We calculated the longitudinal speed of sound, transverse speed of sound and formation energy of 6 crystals of space group C2/m that contain fluorine with SevenNet-l3i5, running the calculations in SevenNet. The table gathers the results.

| crystal | longitudinal speed of sound (km/s) | transverse speed of sound (km/s) | formation energy (eV/atom) |
|---|---|---|---|
| Cs4AgF5 | 1.817 | 1.13 | −2.3289 |
| Cs4TlF5 | 2.620 | 1.43 | −2.4943 |
| Cs4KF5 | 2.894 | 1.64 | −2.6848 |
| CaCdF4 | 5.332 | 2.62 | −3.1058 |
| Ge2OF5 | 5.068 | 2.65 | −2.1795 |
| Mg6CdHgF16 | 5.513 | 2.91 | −3.1128 |

There is a tendency here, though not a strict law. A higher formation energy generally goes with a lower longitudinal speed of sound. Not every pair follows this rule. Ge2OF5 has a higher formation energy than Cs4TlF5 (−2.1795 eV/atom against −2.4943 eV/atom), yet its longitudinal speed of sound is higher: 5.068 km/s against 2.620 km/s. For formation energy, the table runs from −3.1128 eV/atom for Mg6CdHgF16 up to −2.1795 eV/atom for Ge2OF5.